### Computed density of states near the Fermi level and mean nearest-neighbour distance for a set of sheets that contain tellurium

This table gives density of states near the Fermi level and mean nearest-neighbour distance for 12 sheets that contain tellurium. The values are not measured. They were calculated with PBE+D3(BJ), using VASP 6.6.1.

| crystal | form | DOS within 0.2 eV of the Fermi level (states/eV per atom) | mean nearest-neighbour distance (Å) |
|---|---|---|---|
| Ce2TeI2 | 2 layers | 2.6 | 3.1462 |
| PtTeS | single layer | 1.2 | 2.5295 |
| TaTeS | 5 layers | 0.7 | 2.5764 |
| Zr2Mo2Te5Se3 | single layer | 0.7 | 2.7009 |
| V4Te2Se3S3 | single layer | 0.6 | 2.4304 |
| In2Te3 | parallel, Te over In | 0.5 | 2.9358 |
| TiVMo2Te8 | 2 layers | 0.5 | 2.7127 |
| ZrTiPTe2 | 2 layers | 0.5 | 2.6428 |
| TiTeSe | 3 layers | 0.4 | 2.6090 |
| ZrTe2 | 2 layers | 0.3 | 2.8915 |
| Pt2Te2SeS | 3 layers | 0.3 | 2.5758 |
| AlInTeSe2 | single layer | 0.1 | 2.6214 |

Among these crystals, the density of states near the Fermi level ranges from 0.1 states/eV per atom for AlInTeSe2 to 2.6 states/eV per atom for Ce2TeI2. In this table, the mean nearest-neighbour distance and the density of states near the Fermi level show no clear relation.